We report the maximum zone-centre phonon frequency without LO shift and elastic constant C44 of 8 crystals that contain chromium. All values were computed with PET-OMat-S in UPET 0.3.1.

| crystal | structure | max. phonon at Γ, no LO shift (cm⁻¹) | C44 (GPa) |
|---|---|---|---|
| ZnCrSe2 | P3m1 | 224.1 | 7.3 |
| TiCr3O6 | R3 | 553.5 | 99.5 |
| Cr3Ga2Mo3 | R32 | 264.3 | 105.8 |
| KYCr2O6 | P4/mmm | 622.7 | 89.2 |
| Cr3In2 | R-3m | 336.4 | 28.3 |
| Sr2TiCrO6 | P4/mmm | 612.0 | 107.9 |
| HfCrCN | R3m | 657.8 | 135.3 |
| LaLuCrGa6 | F-43m | 251.5 | 3.1 |

In most cases, the crystals with a higher maximum zone-centre phonon frequency without LO shift also have a higher elastic constant C44. An exception appears for KYCr2O6 and Cr3Ga2Mo3. Their maximum zone-centre phonon frequencies without LO shift are 622.7 cm⁻¹ and 264.3 cm⁻¹, so the maximum zone-centre phonon frequency without LO shift of KYCr2O6 is higher. Their elastic constants C44 are 89.2 GPa and 105.8 GPa, so the elastic constant C44 of KYCr2O6 is lower. Among these crystals, the maximum zone-centre phonon frequency without LO shift is highest for HfCrCN (657.8 cm⁻¹). It is lowest for ZnCrSe2 (224.1 cm⁻¹). We separate the 3 crystals that contain oxygen from the rest. Their mean maximum zone-centre phonon frequency without LO shift is 596.1 cm⁻¹, against 346.8 cm⁻¹ for the others.